The table below lists the calculated net spin moment per atom, work function and density of states near the Fermi level of 12 single layers. All values were obtained with PBE in VASP.

| crystal | net moment per atom (μB) | work function (eV) | DOS within 0.2 eV of the Fermi level (states/eV per atom) |
|---|---|---|---|
| VSbS4 | 0.05 | 5.69 | 0.45 |
| ZrTiVS6 | 0.11 | 5.89 | 0.53 |
| IrRuCl6 | 0.12 | 5.89 | 0.90 |
| ZrHfVSe6 | 0.13 | 5.50 | 0.54 |
| VMoSe4 | 0.13 | 5.42 | 0.49 |
| TiVS4 | 0.16 | 5.71 | 0.51 |
| ZrTaMoS6 | 0.18 | 5.49 | 0.54 |
| CoSe | 0.22 | 4.19 | 0.89 |
| Ta2V2Te4Se3S | 0.31 | 5.04 | 0.43 |
| NiPS3 | 0.39 | 5.27 | 0.21 |
| HfMnPTe2 | 0.64 | 4.83 | 0.42 |
| MnPTe3 | 0.84 | 4.49 | 0.44 |

There is a broad tendency for the work function to be smaller in crystals whose net spin moment per atom is larger. The trend does not hold for IrRuCl6 and VSbS4. Although the net spin moment per atom of IrRuCl6, 0.12 μB, is larger than that of VSbS4, 0.05 μB, its work function is larger, at 5.89 eV against 5.69 eV. Of the entries, 3 crystals contain phosphorus, and their mean net spin moment per atom is 0.62 μB, whereas the remaining crystals average 0.16 μB. The net spin moment per atom ranges from 0.05 μB for VSbS4 up to 0.84 μB for MnPTe3.